This table gives calculated band gaps of 20 crystals of four elements. The calculations were done with PBE0@PBE in GPAW 26.7.0. The calculations start from structures that had already been relaxed with r2SCAN. The mean atomic mass needs no calculation, since it follows from each formula.

| crystal | mean atomic mass (u) | band gap (eV) |
|---|---|---|
| Mg3Zn2CdTe6 (P3m1) | 90.14 | 2.7 |
| LaPb2BiO6 (R-3) | 85.83 | 3.5 |
| HfSnPb2O6 (P4/mmm) | 80.76 | 4.3 |
| CsKGe2Br6 (Pm) | 79.67 | 4.7 |
| Ba2TaBiO6 (R-3) | 76.06 | 4.4 |
| ZrSnPb2O6 (Amm2) | 72.03 | 4.3 |
| Mg3Zn3Cd2Se8 (Cmm2) | 70.35 | 3.1 |
| LaTaSn2O6 (R-3) | 65.33 | 4.5 |
| Ba2ZrHfO6 (R-3m) | 64.04 | 5.9 |
| BaCaHf2O6 (I-42m) | 63.04 | 6.6 |
| SrCaHf2O6 (P4/mmm) | 58.07 | 6.3 |
| BaLi2Ta2O7 (I4/mmm) | 52.09 | 4.7 |
| NaMgAlSe3 (C2/c) | 51.87 | 2.8 |
| YGa2InN4 (I-4) | 49.90 | 3.0 |
| SrCa3Zn2P4 (Amm2) | 46.25 | 1.9 |
| NaLaZr2O6 (P4/mmm) | 44.03 | 5.7 |
| BaZrAl2O6 (R32) | 37.85 | 5.7 |
| Zn4SiGeO8 (I-4) | 35.02 | 5.0 |
| Y2AlBN4 (Cm) | 33.95 | 3.6 |
| Mg2SiSnN4 (C2) | 31.43 | 4.1 |

BaCaHf2O6 has the largest band gap in the table (6.6 eV), and SrCa3Zn2P4 has the smallest band gap (1.9 eV). Compared crystal by crystal, mean atomic mass and band gap follow no recognizable pattern. BaLi2Ta2O7 and NaMgAlSe3 nearly match in mean atomic mass (52.09 u and 51.87 u), whereas their band gaps stand clearly apart at 4.7 eV and 2.8 eV.